Below are the mean nearest-neighbour distance and surface energy of 11 films that contain magnesium, each obtained from a PBE calculation in SIESTA.

```
crystal            crystal structure    film  mean nearest-neighbour distance (Å)  surface energy (J/m²)
MgTe(10-10)                 wurtzite  15.8 Å                               2.7969                  0.317
MgSnAs2(11-20)                   R3m   4.3 Å                               2.5835                  0.411
MgMnS2(010)                       Cm   3.6 Å                               2.4113                  0.454
MgZn4S5(11-20)                   R3m   7.8 Å                               2.3313                  0.495
Mg3Bi2(11-20)                  P-3m1   7.0 Å                               2.9871                  0.518
CaMg2Bi2(11-20)                P-3m1   9.5 Å                               3.0030                  0.559
Mg2Zn(001)                      C2/c  12.5 Å                               2.9242                  0.702
MgZn(001)                       C2/m  13.8 Å                               2.7603                  0.951
MgAu(110)                  CsCl type   9.2 Å                               2.8310                  1.036
MgTiNi2Bi2(11-20)                R3m   8.6 Å                               2.5230                  1.087
MgZn3O4(010)                    Amm2  11.9 Å                               1.9396                  2.839
```

For CaMg2Bi2(11-20) the mean nearest-neighbour distance is 3.0030 Å, the largest mean nearest-neighbour distance listed. For MgZn3O4(010) it is 1.9396 Å, the smallest mean nearest-neighbour distance listed. The mean nearest-neighbour distance and the surface energy show no consistent connection here.